**Table of density of states near the Fermi level, Fermi velocity, formation energy and volume per atom for crystals that contain germanium**

Below are density of states near the Fermi level, Fermi velocity, formation energy and volume per atom for 7 crystals that contain germanium. Every value comes from SCAN calculations done in VASP.

| crystal | structure | DOS within 0.2 eV of the Fermi level (states/eV per atom) | mean Fermi velocity (×10⁵ m/s) | formation energy (eV/atom) | volume per atom (Å³) |
|---|---|---|---|---|---|
| CdCo2Ge | Heusler | 0.65 | 4.783 | 0.2248 | 13.303 |
| WGeC2 | P-4m2 | 0.46 | 5.806 | 0.7815 | 12.850 |
| Fe3Ge | Cu3Au type | 0.43 | 4.970 | −0.1617 | 12.087 |
| CoGe2 | fluorite | 0.42 | 6.476 | −0.1472 | 14.477 |
| PtSiGe | half-Heusler | 0.39 | 9.305 | −0.0611 | 16.466 |
| LiCo2Ge | Heusler | 0.37 | 5.649 | −0.1946 | 10.481 |
| HfTiGe2 | R-3m | 0.23 | 4.318 | −0.5978 | 18.093 |

There is a general tendency for a higher density of states near the Fermi level to come with a higher formation energy. Not every pair follows the tendency. The density of states near the Fermi level of Fe3Ge is higher than that of PtSiGe (0.43 states/eV per atom versus 0.39 states/eV per atom), while its formation energy of −0.1617 eV/atom is lower than the −0.0611 eV/atom of PtSiGe. Range of formation energy: from −0.5978 eV/atom for HfTiGe2 up to 0.7815 eV/atom for WGeC2.